### Crystals with the hcp structure: lattice parameter a and Fermi velocity

We report calculated lattice parameter a and Fermi velocity for 10 crystals with the hcp structure. Calculations used optB88-vdW in CP2K.

| crystal | a (Å) | mean Fermi velocity (×10⁵ m/s) |
|---|---|---|
| Ti | 2.920 | 2.5 |
| Ru | 2.726 | 6.8 |
| Sc | 3.296 | 2.3 |
| Ta | 2.895 | 4.9 |
| Re | 2.773 | 5.4 |
| Zr | 3.223 | 3.3 |
| Au | 2.911 | 12.9 |
| Os | 2.753 | 7.7 |
| Y | 3.625 | 2.7 |
| Hf | 3.197 | 4.0 |

The lattice parameter a of Y, 3.625 Å, is the maximum of the set. The minimum, 2.726 Å, belongs to Ru. In most cases the lattice parameter a is smaller where the Fermi velocity is higher. For Zr and Ti the trend does not hold: Zr has the higher Fermi velocity (3.3 ×10⁵ m/s, 2.5 ×10⁵ m/s for Ti), and its lattice parameter a of 3.223 Å is larger than the 2.920 Å of Ti.